### Table of computed formation energy and mean nearest-neighbour distance for crystals that contain tin

Calculations with PET-OMat-S in UPET provided the formation energy and mean nearest-neighbour distance of the 9 crystals that contain tin collected in the following table.

| crystal | formation energy (eV/atom) | mean nearest-neighbour distance (Å) |
|---|---|---|
| SiSn3C2 (Cm) | 0.58 | 2.09 |
| GeSn2C (I2_12_12_1) | 0.57 | 2.28 |
| Si5Sn2Pb (Cmm2) | 0.24 | 2.50 |
| SiGeSn (C2/m) | 0.08 | 2.49 |
| FeRu2Sn (Heusler) | 0.01 | 2.70 |
| MnAu2Sn (Heusler) | −0.06 | 2.91 |
| GeSn2Se3 (P-3m1) | −0.35 | 2.94 |
| Ga2Pt9Sn (P-3m1) | −0.42 | 2.78 |
| Hf2NiPtSn2 (R3m) | −0.79 | 2.67 |

- Crystals with a higher formation energy generally have a smaller mean nearest-neighbour distance, although the relation is not strict.
- One deviation concerns MnAu2Sn and Hf2NiPtSn2. The formation energy is higher for MnAu2Sn, at −0.06 eV/atom against −0.79 eV/atom, but the mean nearest-neighbour distance of MnAu2Sn, 2.91 Å, is larger than that of Hf2NiPtSn2, 2.67 Å.
- Among the crystals in the table, GeSn2Se3 has the largest mean nearest-neighbour distance, at 2.94 Å, and SiSn3C2 has the smallest mean nearest-neighbour distance, at 2.09 Å.